Here we collect the formation energy and lattice parameter a of 7 crystals of space group P-6 that contain carbon. The values come from calculations with PBEsol, run in VASP.

| crystal | formation energy (eV/atom) | a (Å) |
|---|---|---|
| Si3C3N8 | -0.2559 | 7.049 |
| Ta2NbC3 | -0.1204 | 5.242 |
| TaNbC2 | -0.1131 | 5.246 |
| Ta2NbV3C6 | -0.0203 | 5.140 |
| TaNb2V3C6 | -0.0104 | 5.140 |
| NbVC2 | -0.0024 | 5.141 |
| TaNb2Cr3C6 | 0.0990 | 5.076 |

In this table, the formation energy of TaNb2Cr3C6 is the highest, at 0.0990 eV/atom. That of Si3C3N8 is the lowest, at -0.2559 eV/atom. The lattice parameter a tends to fall as the formation energy rises. When the formation energy is higher, the lattice parameter a is mostly smaller. NbVC2 and Ta2NbV3C6 go against this trend. NbVC2 has the higher formation energy of the two, -0.0024 eV/atom against -0.0203 eV/atom. Yet its lattice parameter a is larger: 5.141 Å against 5.140 Å.